# Crystals of three elements: effective electron mass and minimum direct gap

The table lists the effective electron mass and minimum direct gap of 8 crystals of three elements, which we calculate with rSCAN in VASP. The structures come from a prior relaxation with r2SCAN.

| crystal | electron mass (mₑ) | minimum direct gap (eV) |
|---|---|---|
| ScIn5N6 (R3) | 0.13 | 0.92 |
| Y3In2N5 (Immm) | 0.18 | 1.27 |
| Zn5HgS6 (Pm) | 0.18 | 1.77 |
| TaNbO5 (Pmm2) | 0.71 | 2.94 |
| Mg5Se2S3 (Cm) | 0.25 | 3.54 |
| Y2MgO4 (I4/mmm) | 0.52 | 3.64 |
| KNaBr2 (P-3m1) | 0.36 | 4.82 |
| Li3TaO4 (Pmn2_1) | 0.69 | 6.22 |

A larger effective electron mass tends to go with a larger minimum direct gap in this set. TaNbO5 and KNaBr2 run against this tendency: TaNbO5 has the larger effective electron mass of the two (0.71 mₑ against 0.36 mₑ), yet its minimum direct gap, 2.94 eV, is smaller than that of KNaBr2, 4.82 eV. Of all entries, TaNbO5 has the largest effective electron mass, at 0.71 mₑ, and ScIn5N6 has the smallest, at 0.13 mₑ. Averaged over the 3 crystals that contain oxygen, the effective electron mass comes to 0.64 mₑ, against 0.22 mₑ for the rest.